We calculated Young's modulus, bulk modulus, mean nearest-neighbour distance and formation energy for 17 crystals that contain iridium with PET-OMat-S, using UPET, and put the results in the table below.

```
crystal       structure  Young's modulus (GPa)  bulk modulus (GPa)  mean nearest-neighbour distance (Å)  formation energy (eV/atom)
Ag2AuIr            Pmm2                     82              149.23                                 2.81                       0.257
CrCoIrPb          F-43m                    131              148.21                                 2.73                       0.369
RhIrW2             Pmma                    386              295.34                                 2.73                      −0.246
Ir9Mo             P-6m2                    347              320.82                                 2.72                      −0.008
Ta5NbPtIr          Pmm2                    257              215.89                                 2.65                      −0.459
Al4CuIr5         P4/mmm                    294              223.11                                 2.57                      −0.744
Al6Co2AgIr3       P-3m1                    131              174.49                                 2.54                      −0.653
Co2NiIr          P4/mmm                    272              154.49                                 2.51                       0.058
Co2Cu3IrWMo          Pm                    180              208.07                                 2.51                       0.138
Co5Ir3             Cmm2                    286              165.58                                 2.50                       0.043
IrRu7Si6Ge2          Pm                    257              207.63                                 2.45                      −0.488
PdIr3Si3Ge           Pm                    203              183.04                                 2.44                      −0.590
Ti2NiIrSi2       P2_1/m                    228              185.47                                 2.43                      −0.903
Pt3IrSi4             Cm                    213              188.92                                 2.42                      −0.705
NiPdIrRuSi8        P2/m                     91              152.36                                 2.41                      −0.352
HfCoIrSi2          Cmme                    236              195.40                                 2.41                      −0.799
Ni2PtIrSi3Ge         Pm                    201              171.23                                 2.36                      −0.531
```

In most cases, a crystal with a higher Young's modulus also has a higher bulk modulus. Co2NiIr and Co2Cu3IrWMo don't follow the trend. The Young's modulus of Co2NiIr is 272 GPa, that of Co2Cu3IrWMo 180 GPa, yet Co2NiIr has the lower bulk modulus: 154.49 GPa against 208.07 GPa. Of all the crystals listed, RhIrW2 comes out with the highest Young's modulus, 386 GPa, while Ag2AuIr has the lowest, 82 GPa.